Work function and surface energy for a set of films with (001) faces

The values in the table come from PBEsol calculations in VASP 6.6.1 and give the work function and surface energy of 10 films with (001) faces.

```
crystal        crystal structure    film  work function (eV)  surface energy (J/m²)
HfC(001)               rock salt  13.8 Å                 4.2                  1.956
Hf2NbC3(001)              I4/mmm  20.4 Å                 3.7                  1.910
Zr3CN2(001)                 Immm  14.6 Å                 2.5                  2.646
AuSn2Sb2(001)               C2/c   6.5 Å                 4.4                  0.401
ZrHfN2(001)             I4_1/amd   6.8 Å                 2.3                  1.659
Pt(001)                      fcc  17.6 Å                 5.8                  2.274
NiAu(001)                   C2/m   4.3 Å                 5.4                  1.569
NiCu2(001)                I4/mmm  15.8 Å                 4.8                  1.824
Zr4HfN5(001)                I4/m   9.1 Å                 2.2                  1.702
CoO(001)               rock salt   4.2 Å                 4.6                  0.576
```

Across the table, the surface energy gives no clear indication of the work function.